Results for films that contain molybdenum: surface energy, mean nearest-neighbour distance and work function

Each of the 7 films that contain molybdenum in the table has its surface energy, mean nearest-neighbour distance and work function listed, as calculated with PBEsol in VASP 6.6.1.

```
crystal	crystal structure	film	surface energy (J/m²)	mean nearest-neighbour distance (Å)	work function (eV)
NaMoSO(11-20)	R3m	6.1 Å	0.40	2.15	3.094
MoP(11-20)	WC type	4.8 Å	2.56	2.40	4.798
Nb2Mo3(100)	C2/m	12.9 Å	2.95	2.63	3.721
TiNbMo2(010)	Imm2	6.6 Å	2.74	2.64	4.606
WMo(110)	CsCl type	8.9 Å	3.36	2.66	4.806
WMo2(001)	Fmmm	20.0 Å	3.12	2.68	4.667
NbW2Mo(010)	Cmm2	9.0 Å	3.18	2.69	4.705
```

For the surface energy, the two ends of the table are NaMoSO(11-20) at 0.40 J/m² and WMo(110) at 3.36 J/m². Crystals with a higher surface energy mostly have a larger mean nearest-neighbour distance as well. An exception appears with Nb2Mo3(100) (surface energy 2.95 J/m², mean nearest-neighbour distance 2.63 Å) and TiNbMo2(010) (surface energy 2.74 J/m², mean nearest-neighbour distance 2.64 Å): the crystal with the higher surface energy, Nb2Mo3(100), has the smaller mean nearest-neighbour distance. The 3 crystals that contain tungsten have a mean surface energy of 3.22 J/m². The others average 2.16 J/m².